**Crystals that contain fluorine: band gap, formation energy and effective hole mass**

The table lists the band gap, formation energy and effective hole mass of 8 crystals that contain fluorine, calculated with rev-vdW-DF2 in Quantum ESPRESSO. Unlike the other columns, the mean atomic mass is taken from the formula.

```
crystal,structure,band gap (eV),formation energy (eV/atom),hole mass (mₑ),mean atomic mass (u)
PtAsF,P3m1,0.5,-0.8278,0.375,96.33
SiPbS2F2,Pmn2_1,1.6,-1.5299,1.387,56.23
Na4SrTe2F2,P4/mmm,0.5,-1.6703,1.008,52.53
BaGeF4,P4/nmm,4.0,-3.1050,2.136,47.66
Ga2PF,R3m,0.8,-0.9806,0.105,47.35
Ge2NF,Pmn2_1,0.7,-0.6885,0.743,44.57
I3ClF12,Cm,1.1,-1.3279,1.632,40.26
MgSiF6,P4/mmm,1.3,-3.0783,2.492,20.80
```

The effective hole mass ranges from 0.105 mₑ for Ga2PF to 2.492 mₑ for MgSiF6. Effective hole mass and formation energy mostly run opposite: a larger effective hole mass usually comes with a lower formation energy. One exception is Ge2NF compared with Ga2PF: a larger effective hole mass (0.743 mₑ against 0.105 mₑ), but a higher formation energy (−0.6885 eV/atom against −0.9806 eV/atom). Likewise, I3ClF12 has a larger effective hole mass than Na4SrTe2F2 (1.632 mₑ against 1.008 mₑ), yet its formation energy is higher, at −1.3279 eV/atom against −1.6703 eV/atom.